Listed below are 9 films with (110) faces and their electron affinity and ionisation energy, each computed in VASP 6.6.1 with HSE06. Prior to these calculations, the structures had been relaxed using r2SCAN.

```
crystal         crystal structure    film  electron affinity (eV)  ionisation energy (eV)
HgS(110)              zinc blende  12.5 Å                     4.9                   6.104
HgSe(110)             zinc blende   8.7 Å                     4.5                   5.822
HgTe(110)             zinc blende  13.8 Å                     4.4                   5.298
GaSb(110)             zinc blende   6.5 Å                     4.3                   4.983
In2SbAs(110)                I-42d  11.2 Å                     3.9                   5.044
TiO2(110)                I4_1/amd   5.3 Å                     3.8                   8.241
CuBr(110)             zinc blende   4.0 Å                     2.7                   5.729
Cs2PtH3F3(110)               Fmm2   9.3 Å                     2.4                   6.342
NaH(110)                rock salt   6.8 Å                     1.1                   4.940
```

The lowest ionisation energy was calculated for NaH(110), 4.940 eV, whereas TiO2(110) reaches the highest ionisation energy in the set, 8.241 eV. No tendency linking the electron affinity to the ionisation energy could be identified from these data.